Band gaps of crystals that contain sulfur: calculated values

For 9 crystals that contain sulfur I computed the band gaps with HSE06@PBE in GPAW. The table gives the results. Before these calculations, the structures were relaxed with PBE. The mean atomic mass is taken from the formula and is not an output of the calculations.

```
crystal	structure	band gap (eV)	mean atomic mass (u)
Na3PS4	P-42_1c	3.3	28.5
CaZn2HgS4	P3m1	1.9	62.5
SnPS3	P2_1/c	2.5	49.2
Zn3Be3Se2S4	Cm	4.0	42.4
Tl3SbS3	R3m	2.1	118.7
ZrPbS3	P4mm	2.4	78.9
Mg2Cd4SeS5	P3m1	2.3	61.5
Sr2SnS4	Ama2	3.4	60.3
SrIn2S4	Cccm	3.1	63.6
```

Zn3Be3Se2S4 has the largest band gap in the table (4.0 eV), and CaZn2HgS4 has the smallest band gap (1.9 eV). Crystals with a larger band gap mostly have a lower mean atomic mass. An exception to this tendency: ZrPbS3 has a band gap of 2.4 eV, above the 1.9 eV of CaZn2HgS4, but its mean atomic mass (78.9 u) is higher than that of CaZn2HgS4 (62.5 u).

These calculations do not show whether all of these crystals can be made, and some of them exist only on paper.